**Calculated change in volume per atom, density of states near the Fermi level and distance to the site's neighbours for point defects in crystals that contain germanium**

This entry collects the change in volume per atom, density of states near the Fermi level and distance to the site's neighbours of 7 point defects in crystals that contain germanium. All values come from rVV10 calculations run in the unnamed plane-wave code.

\begin{tabular}{lrrrrr}
\hline
crystal & crystal structure & defect & change in volume (\%) & DOS within 0.4 eV of the Fermi level (states/eV per atom) & mean distance to neighbours (Å) \\
\hline
Ga2GeSb2Te7 & P3m1 & Pb-doped, cell of 48 atoms & 1.7 & 0.448 & 3.181 \\
MnGe2Te4 & R-3m & Bi-doped, cell of 28 atoms & 3.7 & 0.417 & 3.064 \\
GeSnTe2 & Pmn2\_1 & 12.5\% Bi & -0.8 & 0.140 & 3.059 \\
Ge3Sb2Se6 & R3m & 16.7\% Si & -1.4 & 0.148 & 2.845 \\
Sc2GeTe2Se2 & R3m & P-doped, cell of 28 atoms & -1.0 & 0.157 & 2.510 \\
GaGe2SbTe5 & P3m1 & Sn-doped, cell of 36 atoms & -0.2 & 0.391 & 3.159 \\
Ge2Sb2Te5 & P-3m1 & Ru-doped, cell of 36 atoms & -2.2 & 0.269 & 2.769 \\
\hline
\end{tabular}

There is a broad tendency for the distance to the site's neighbours to follow the change in volume per atom, so that a larger change in volume per atom mostly comes with a larger distance to the site's neighbours. Among the crystals that break the pattern are Bi-doped MnGe2Te4 and Pb-doped Ga2GeSb2Te7, where a larger change in volume per atom for Bi-doped MnGe2Te4 (3.7 % against 1.7 %) goes with a smaller distance to the site's neighbours (3.064 Å against 3.181 Å). At 3.181 Å, the distance to the site's neighbours of Pb-doped Ga2GeSb2Te7 is the largest listed, whereas that of P-doped Sc2GeTe2Se2, at 2.510 Å, is the smallest.